Debye temperature and elastic constant C11 of crystals that contain palladium

The table gives Debye temperature and elastic constant C11 for 13 crystals that contain palladium, calculated with MACE-MPA-0 in MACE 0.3.16. The mean atomic mass column follows directly from each formula.

| crystal | elastic Debye temperature (K) | mean atomic mass (u) | C11 (GPa) |
|---|---|---|---|
| PrPd2Sb2 (I4/mmm) | 190.63 | 119.45 | 100.53 |
| SrZrAl4Pd4 (P4mm) | 239.15 | 71.25 | 119.09 |
| Ti4CuPd (P4/mmm) | 242.34 | 60.24 | 130.32 |
| Co2PdRu2Si10 (R3m) | 288.87 | 47.15 | 189.19 |
| CuPd3 (I4/mmm) | 291.99 | 95.70 | 175.64 |
| LiPd (CsCl type) | 294.38 | 56.68 | 84.39 |
| LiMgPdSn (F-43m) | 297.77 | 64.09 | 90.95 |
| MnPd3 (Cu3Au type) | 316.57 | 93.55 | 183.67 |
| MnFePdSi (F-43m) | 354.40 | 61.32 | 189.41 |
| Al2Pd (P-62m) | 364.94 | 53.46 | 225.26 |
| Fe9NiPd2 (P4/mmm) | 380.49 | 64.51 | 291.33 |
| Fe9CoPd2 (P4/mmm) | 410.59 | 64.53 | 303.48 |
| FeNi2Pd (P4/mmm) | 446.33 | 69.91 | 253.50 |

Of all entries, FeNi2Pd has the highest Debye temperature (446.33 K) and PrPd2Sb2 the lowest (190.63 K). Crystals with a higher Debye temperature mostly have a higher elastic constant C11 as well.

An exception is LiPd. Its Debye temperature, 294.38 K, is higher than that of SrZrAl4Pd4, 239.15 K, but its elastic constant C11, 84.39 GPa, is lower than the 119.09 GPa of SrZrAl4Pd4. With Debye temperature 288.87 K for Co2PdRu2Si10 and 294.38 K for LiPd, the two are close, yet their elastic constants C11 differ clearly: 189.19 GPa against 84.39 GPa.